# Crystals of space group P-43m compared by longitudinal speed of sound, Debye temperature and Young's modulus

Using MACE at the MACE-MPA-0 level, we computed the longitudinal speed of sound, Debye temperature and Young's modulus of 9 crystals of space group P-43m. The table collects these results.

| crystal | longitudinal speed of sound (km/s) | elastic Debye temperature (K) | Young's modulus (GPa) |
|---|---|---|---|
| SiC7 | 12.6 | 1350.36 | 494.8 |
| Li4Mg4AsP3 | 7.1 | 518.41 | 93.6 |
| HfTi3Ni4Si4 | 6.3 | 465.96 | 191.1 |
| InB3P4 | 6.7 | 456.76 | 114.2 |
| Li4Mg4As3P | 6.2 | 440.62 | 86.6 |
| Ge7C | 4.6 | 285.02 | 77.5 |
| AlGa7Pt4 | 3.4 | 173.16 | 50.8 |
| Y4Pt4GeSn3 | 3.1 | 168.77 | 51.5 |
| TaNbTl6Se8 | 2.1 | 107.07 | 19.4 |

Of the crystals in the table, SiC7 has the highest Young's modulus, 494.8 GPa, and TaNbTl6Se8 has the lowest, 19.4 GPa. Compare the Debye temperature with the Young's modulus: where one is higher, the other is usually higher too. Li4Mg4AsP3 and HfTi3Ni4Si4 go against this. The Debye temperature is higher for Li4Mg4AsP3 (518.41 K) than for HfTi3Ni4Si4 (465.96 K), whereas the Young's modulus of Li4Mg4AsP3, 93.6 GPa, is lower than that of HfTi3Ni4Si4, 191.1 GPa.